**Computed band gap, surface energy and electron affinity for selected films that contain oxygen**

For this exercise, the band gap, surface energy and electron affinity of 8 films that contain oxygen were calculated with optB88-vdW, using SIESTA, and collected in the table below.

| crystal | crystal structure | film | band gap (eV) | surface energy (J/m²) | electron affinity (eV) |
|---|---|---|---|---|---|
| CuAgO(100) | P4_322 | 4.4 Å | 0.25 | 0.9 | 5.148 |
| Rh2O3(0001) | R-3c | 6.9 Å | 0.32 | 1.6 | 4.792 |
| CdSnO3(100) | C2/m | 11.6 Å | 0.73 | 0.8 | 6.295 |
| Cd2SnO4(010) | Pbam | 5.1 Å | 0.82 | 1.2 | 5.117 |
| ZnO(10-10) | wurtzite | 11.4 Å | 1.14 | 1.3 | 4.708 |
| HfO2(010) | P2_12_12 | 10.3 Å | 2.60 | 3.1 | 1.625 |
| ZrO2(001) | I4_1/amd | 13.3 Å | 2.96 | 1.4 | 2.942 |
| SiO2(100) | P4_2/mnm | 8.5 Å | 4.38 | 1.6 | 4.477 |

Reading down the column, we found the largest band gap for SiO2(100) (4.38 eV) and the smallest band gap for CuAgO(100) (0.25 eV). As a rule, though not without exceptions, the crystals with the larger band gap were those with the smaller electron affinity. This did not hold for SiO2(100) and HfO2(010). Although the band gap was larger for SiO2(100) (4.38 eV) than for HfO2(010) (2.60 eV), the electron affinity of SiO2(100) (4.477 eV) was larger than that of HfO2(010) (1.625 eV).